Maximum atomic spin moment and mean nearest-neighbour distance of crystals that contain chlorine

The table below lists maximum atomic spin moment and mean nearest-neighbour distance for 13 crystals that contain chlorine, calculated with PBE in VASP.

```
crystal     structure  max. spin moment of an atom (μB)  mean nearest-neighbour distance (Å)
Na2NiCl4         Pbam                             1.487                               2.5232
MgVPCl         P4/mmm                             2.516                               2.5591
Na2MnCl4         Pbam                             4.465                               2.6212
NiH4Cl2O2        C2/m                             1.547                               1.3796
Mn2SbCl         P-6m2                             3.995                               2.7751
Ce2Br3Cl3          Pm                             0.986                               2.9632
Sc2MnS4Cl2     I4/mmm                             3.349                               2.3935
Na3VSb2Cl2       Fmm2                             1.977                               2.6027
PrClO          P4/nmm                             1.909                               2.6176
NdClO            Cmme                             2.826                               2.6038
FeH4Cl2O2        C2/m                             3.568                               1.3784
DyClO          P4/nmm                             4.804                               2.5439
Cr2PCl          P-4m2                             3.652                               2.4155
```

- Of all entries, DyClO shows the largest maximum atomic spin moment (4.804 μB) and Ce2Br3Cl3 the smallest (0.986 μB).
- Knowing the maximum atomic spin moment of a crystal here says little about its mean nearest-neighbour distance.
- The mean maximum atomic spin moment is 3.936 μB for the 3 crystals that contain manganese and 2.527 μB for the rest.